# Maximum shift of a host atom and outward shift of the neighbours across point defects in crystals that contain silicon

The table below lists the maximum shift of a host atom and outward shift of the neighbours of 16 point defects in crystals that contain silicon, calculated with MACE-MPA-0 in MACE 0.3.16.

| crystal | crystal structure | defect | max. shift of a host atom (Å) | mean outward shift of neighbours (Å) |
|---|---|---|---|---|
| WMo2Si6 | C222 | Mo-on-W antisite, cell of 36 atoms | 0.009 | 0.0 |
| Si2GeN4 | I-42d | N vacancy, cell of 27 atoms | 0.244 | −0.1 |
| Si12Ge3Sn | Cm | Ge-on-Si antisite (site 5 of 12), cell of 32 atoms | 0.040 | 0.0 |
| Co4Si3Ge | R3 | Si-on-Ge antisite, cell of 32 atoms | 0.044 | 0.0 |
| TaSiC2 | P3m1 | Si-on-Ta antisite (site 3 of 3), cell of 36 atoms | 0.390 | −0.2 |
| Si3Sn | C2 | Sn vacancy, cell of 31 atoms | 1.921 | −0.7 |
| LaSi2 | I4_1/amd | La vacancy, cell of 29 atoms | 0.036 | 0.0 |
| MoSi3C4 | P3m1 | Si-on-Mo antisite, cell of 32 atoms | 0.172 | −0.1 |
| Si2GeO6 | C2 | Si-on-Ge antisite, cell of 36 atoms | 0.165 | −0.1 |
| SiP | – | Si-on-P antisite (site 1 of 3), sheet, cell of 36 atoms | 0.138 | 0.0 |
| SiGe3 | C2/m | Ge vacancy (site 2 of 3), cell of 31 atoms | 0.346 | −0.3 |
| NiSi | P2_13 | Ni vacancy, cell of 31 atoms | 0.169 | −0.1 |
| Zr2SiGeO8 | I-4 | O vacancy (next to 1 Si), cell of 23 atoms | 0.130 | −0.1 |
| Si | C2/m | Si vacancy (site 2 of 4), cell of 47 atoms | 0.300 | −0.1 |
| ScNi2Si2 | I4/mmm | Ni-on-Si antisite, cell of 25 atoms | 0.039 | 0.0 |
| MoSi2 | P6_222 | Mo-on-Si antisite, cell of 27 atoms | 0.070 | 0.0 |

Of all the crystals in the table, the Sn vacancy in Si3Sn has the largest maximum shift of a host atom (1.921 Å) and the Mo-on-W antisite in WMo2Si6 has the smallest maximum shift of a host atom (0.009 Å). Crystals with a larger outward shift of the neighbours tend to have a smaller maximum shift of a host atom, though not without exceptions. The rule does not hold for every pair. Although the Si-on-Ta antisite in TaSiC2 has the larger outward shift of the neighbours (−0.2 Å, compared with −0.3 Å for the Ge vacancy in SiGe3), its maximum shift of a host atom of 0.390 Å is larger than the 0.346 Å of the Ge vacancy in SiGe3.